A table of crystals of space group R-3 that contain oxygen and their band gap, density and lattice parameter a

For a first look at crystals of space group R-3 that contain oxygen, the table shows the band gap, density and lattice parameter a of 7 of them, as calculated with PBEsol+D3(BJ) in SIESTA. One column is different from the rest: the mean atomic mass follows from the formula and is not a calculated result.

| crystal | mean atomic mass (u) | band gap (eV) | density (g/cm³) | a (Å) |
|---|---|---|---|---|
| CdGeO3 | 46.61 | 1.52 | 6.82 | 5.1548 |
| ZnSnO3 | 46.42 | 1.30 | 6.79 | 5.3289 |
| ZnGeO3 | 37.20 | 2.34 | 6.27 | 5.0016 |
| ZnSiO3 | 28.29 | 4.25 | 5.30 | 4.7573 |
| MgGeO3 | 28.99 | 3.66 | 4.90 | 4.9858 |
| ZnCdC2O6 | 29.78 | 3.41 | 4.83 | 4.8014 |
| Al2O3 | 20.39 | 5.87 | 3.81 | 4.8057 |

There is a tendency here: a larger band gap usually goes along with a smaller lattice parameter a. MgGeO3 and ZnCdC2O6 go against this. With 3.66 eV, MgGeO3 has the larger band gap (for ZnCdC2O6 it is 3.41 eV), but the lattice parameter a of MgGeO3, 4.9858 Å, is larger than that of ZnCdC2O6, 4.8014 Å. For ZnSiO3 4.7573 Å, ZnGeO3 5.0016 Å, ZnSnO3 5.3289 Å, where one element moves down its group and the rest stays the same, the lattice parameter a grows from each crystal to the next. The largest lattice parameter a belongs to ZnSnO3 (5.3289 Å), and the smallest to ZnSiO3 (4.7573 Å).